**Change in volume per atom and maximum gap near the Fermi level of point defects in crystals that contain oxygen**

Using VASP 6.6.1 with PBEsol, we calculated the change in volume per atom and maximum gap near the Fermi level for 12 point defects in crystals that contain oxygen. The table shows what came out.

| crystal | crystal structure | defect | change in volume (%) | max. gap near the Fermi level (eV) |
|---|---|---|---|---|
| SnSiO4 | P2_1 | Ta-doped, cell of 24 atoms | 10.44 | 1.93 |
| LaCuSO | P4/nmm | Cl-doped, cell of 32 atoms | 3.96 | 1.30 |
| MnGeO3 | R-3 | Sb-doped, cell of 40 atoms | 2.58 | 0.31 |
| Ba2CuClO2 | R-3m | Cd-doped, cell of 24 atoms | 1.82 | 1.29 |
| TiSiO4 | P2/c | 4.17% N | 1.42 | 1.44 |
| ZnGa2O4 | spinel | Cd-doped, cell of 56 atoms | 1.32 | 2.34 |
| AlGaO3 | Cm | 8.33% N | 1.19 | 2.17 |
| Ta2NbVO10 | Pm | 5% N | 0.18 | 0.85 |
| MgZnO2 | P4/mmm | Li-doped, −1.5% biaxial strain in the (001) plane, cell of 32 atoms | -0.92 | 2.18 |
| InCuO2 | R-3m | Sc-doped, cell of 28 atoms | -0.96 | 0.68 |
| GeSnO4 | Cmmm | Si-doped, cell of 24 atoms | -2.00 | 1.16 |
| GaPbBO4 | Pnma | Ge-doped, cell of 28 atoms | -3.36 | 2.52 |

We see no clear link between the maximum gap near the Fermi level and the change in volume per atom among these crystals. The largest change in volume per atom belongs to Ta-doped SnSiO4 (10.44 %). The smallest change in volume per atom belongs to Ge-doped GaPbBO4 (-3.36 %).